## Computed band gap and electron affinity of films that contain arsenic

Listed below are 7 films that contain arsenic with their band gap and electron affinity, all calculated with PBE+D3(BJ) in PySCF 2.15.1. Before the calculations, each structure was relaxed with PBE.

| crystal | crystal structure | film | band gap (eV) | electron affinity (eV) |
|---|---|---|---|---|
| Al2GaAsP2(11-20) | P3m1 | 5.9 Å | 0.42 | 5.1 |
| Al6As5P(010) | Cm | 6.0 Å | 0.40 | 4.9 |
| Al3SbAs2(010) | Imm2 | 18.8 Å | 0.60 | 4.3 |
| Al5As4P(11-20) | R3m | 8.0 Å | 1.24 | 4.3 |
| In2SbAs(100) | Pmn2_1 | 4.5 Å | 1.25 | 3.6 |
| Al5SbAs3P(010) | Imm2 | 4.1 Å | 1.40 | 3.6 |
| AlAs(10-10) | wurtzite | 3.5 Å | 2.54 | 3.0 |

At 5.1 eV, the electron affinity of Al2GaAsP2(11-20) is the largest listed. AlAs(10-10) sits at the other end with 3.0 eV. Sorting by electron affinity shows a tendency: the larger the electron affinity, the smaller the band gap, with some departures. For Al2GaAsP2(11-20) (electron affinity 5.1 eV, band gap 0.42 eV) and Al6As5P(010) (electron affinity 4.9 eV, band gap 0.40 eV), the tendency fails: the larger electron affinity belongs to Al2GaAsP2(11-20), yet its band gap is larger. Averaged over the 4 crystals that contain phosphorus, the electron affinity is 4.5 eV. For the rest, it is 3.6 eV.